# Films that contain strontium: mean nearest-neighbour distance and work function

Below are the mean nearest-neighbour distance and work function of 12 films that contain strontium. All values come from calculations with PBE in VASP 6.6.1.

| crystal | crystal structure | film | mean nearest-neighbour distance (Å) | work function (eV) |
|---|---|---|---|---|
| SrCu2O3(100) | Cmmm | 6.0 Å | 2.03 | 4.09 |
| SrAuSi3(100) | I4mm | 6.7 Å | 2.65 | 3.92 |
| Sr2Ag2PbAs(11-20) | P-6m2 | 9.4 Å | 2.87 | 3.67 |
| SrCdSi3(100) | I4mm | 7.0 Å | 2.67 | 3.56 |
| SrAlGe(11-20) | P-6m2 | 6.5 Å | 2.76 | 3.55 |
| SrAg2(110) | Imma | 8.2 Å | 2.96 | 3.24 |
| Sr4Bi2O(100) | I4/mmm | 7.6 Å | 2.90 | 3.14 |
| Sr2Si(010) | Pnma | 7.7 Å | 3.06 | 2.71 |
| SrCa(110) | P4/mmm | 8.6 Å | 3.99 | 2.53 |
| Sr2PdO3(100) | Immm | 7.2 Å | 2.14 | 2.46 |
| Sr2In7(111) | – | 10 Å, Sr at the surface | 3.22 | 2.44 |
| SrPb(010) | Cmcm | 6.2 Å | 3.36 | 2.33 |

At 4.09 eV, the work function of SrCu2O3(100) is the largest in the set. That of SrPb(010), 2.33 eV, is the smallest. In general, a larger work function goes with a smaller mean nearest-neighbour distance in this table. The tendency does not hold for Sr2Ag2PbAs(11-20) and Sr2PdO3(100). Of the two, Sr2Ag2PbAs(11-20) has the larger work function (3.67 eV against 2.46 eV), while its mean nearest-neighbour distance is larger: 2.87 Å against 2.14 Å. With a work function of 2.46 eV for Sr2PdO3(100) and 2.44 eV for Sr2In7(111), the two are almost alike in this respect, while their mean nearest-neighbour distances of 2.14 Å and 3.22 Å differ clearly.